The table lists the distance to the site's neighbours, substitution energy and density of states near the Fermi level of 8 selenium-doped crystals that contain nitrogen, all calculated with PBEsol in the unnamed code.

\begin{tabular}{lrrrrr}
\hline
crystal & crystal structure & defect & mean distance to neighbours (Å) & substitution energy (eV) & DOS within 0.4 eV of the Fermi level (states/eV per atom) \\
\hline
Ca4In2N & I4\_1/amd & Se-doped, cell of 28 atoms & 2.74 & -0.3 & 0.300 \\
GaIn2AsN2 & Imm2 & Se-doped, cell of 30 atoms & 2.66 & -1.0 & 0.128 \\
Zr2CN & R-3m & Se-doped, cell of 28 atoms & 2.53 & 3.4 & 0.268 \\
Zr3HfN4 & C2/m & Se-doped, cell of 32 atoms & 2.52 & 4.4 & 0.329 \\
W2MoN3 & P-6m2 & Se-doped, +2\% biaxial strain in the (0001) plane, cell of 24 atoms & 2.40 & 4.2 & 0.509 \\
Ti2InN & P6\_3/mmc & Se-doped, cell of 32 atoms & 2.34 & 4.0 & 0.565 \\
Ti2N & I4\_1/amd & Se-doped, cell of 30 atoms & 2.32 & 4.9 & 0.531 \\
BaN2 & C2/c & Se-doped, cell of 24 atoms & 1.81 & 0.8 & 0.504 \\
\hline
\end{tabular}

Crystals with a higher substitution energy mostly have a higher density of states near the Fermi level as well. Compare Se-doped Zr3HfN4 and Se-doped Ti2InN. The substitution energy of Se-doped Zr3HfN4 is higher, 4.4 eV against 4.0 eV, but its density of states near the Fermi level is lower: 0.329 states/eV per atom against 0.565 states/eV per atom.

The substitution energy is highest for Se-doped Ti2N and lowest for Se-doped GaIn2AsN2: 4.9 eV against -1.0 eV. On average, the substitution energy is 0.9 eV for the 3 crystals that contain indium and 3.5 eV for the others. The defects are neutral, and their energies refer to atoms exchanged with the pure elements.